Computed entropy at 298 K and formation energy, crystals that contain yttrium

This table holds entropy at 298 K and formation energy of 12 crystals that contain yttrium, all worked out by calculation in UPET with PET-OMAD-S.

| crystal | structure | entropy at 298 K (J/(K·mol of atoms)) | formation energy (eV/atom) |
|---|---|---|---|
| LaY3S4 | Pm-3m | 31.05 | -2.10 |
| NaYS2 | R-3m | 30.69 | -1.90 |
| K3LaY2Te6 | C2/m | 46.12 | -1.37 |
| YAlN2 | P3m1 | 18.29 | -1.32 |
| Y4Sb3P | Pm-3m | 37.98 | -1.26 |
| YHf2B6 | R-3m | 14.89 | -0.90 |
| Y4CuIr3 | Im-3m | 40.41 | -0.65 |
| YAl2 | cubic Laves | 29.21 | -0.55 |
| YB2C2 | P4/mbm | 12.10 | -0.50 |
| Y3InAg2 | P-3m1 | 46.11 | -0.42 |
| YMg2B6 | R-3m | 13.05 | -0.27 |
| YCu2Pb | Heusler | 44.20 | -0.22 |

The formation energy ranges from -2.10 eV/atom for LaY3S4 to -0.22 eV/atom for YCu2Pb. No clear pattern links the entropy at 298 K to the formation energy among these crystals.